# Formation energy, volume per atom and density of crystals that contain silicon

Here are 20 crystals that contain silicon. Their formation energy, volume per atom and density were calculated with rev-vdW-DF2 in Quantum ESPRESSO 7.5. Mean atomic mass comes straight from the formula, not from the calculations.

| crystal | formation energy (eV/atom) | volume per atom (Å³) | density (g/cm³) | mean atomic mass (u) |
|---|---|---|---|---|
| MgSiF6 (P4/mmm) | -3.078 | 13.61 | 2.54 | 21 |
| CdSiCl6 (R3) | -1.179 | 24.38 | 3.01 | 44 |
| SiC (P6_3mc) | -0.288 | 10.46 | 3.18 | 20 |
| SiSnP2 (R3m) | -0.002 | 25.76 | 3.36 | 52 |
| Si4GeC3 (R3m) | 0.022 | 13.32 | 3.44 | 28 |
| SiSbS3 (R-3) | -0.497 | 23.44 | 3.49 | 49 |
| ZnSiN2 (P-6m2) | 0.387 | 12.05 | 4.19 | 30 |
| NbSi4Ge4C (R3m) | 0.338 | 19.46 | 4.33 | 51 |
| Si2Sb2Te3S3 (P1) | -0.278 | 28.30 | 4.57 | 78 |
| Si2Ge2SnC (P3m1) | 0.289 | 18.40 | 5.00 | 55 |
| SiSnC2 (R3m) | 0.600 | 13.77 | 5.15 | 43 |
| Si5Ge3PbC3 (P3m1) | 0.167 | 15.95 | 5.22 | 50 |
| Cd2Si2As3I3 (Cm) | -0.165 | 27.19 | 5.41 | 89 |
| Cd2Si2Sb3I3 (Cm) | -0.135 | 29.71 | 5.74 | 103 |
| Hf2Si4Ge3C3 (P3m1) | 0.108 | 16.23 | 6.17 | 60 |
| NbSiSnC (P3m1) | 0.446 | 16.67 | 6.27 | 63 |
| Ta2Si4Ge3C3 (P3m1) | 0.231 | 15.53 | 6.49 | 61 |
| SiPb2C (P-6m2) | 2.063 | 27.61 | 6.83 | 114 |
| TaSiC2 (Pmm2) | 0.429 | 11.60 | 8.34 | 58 |
| SiPb7C8 (P3m1) | 1.381 | 17.48 | 9.35 | 98 |

The largest volume per atom belongs to Cd2Si2Sb3I3 (29.71 Å³) and the smallest to SiC (10.46 Å³). The volume per atom and the mean atomic mass tend to move together: larger volume per atom, higher mean atomic mass. An exception: CdSiCl6 has a larger volume per atom than Ta2Si4Ge3C3 (24.38 Å³, 15.53 Å³), and still its mean atomic mass is lower (44 u, 61 u).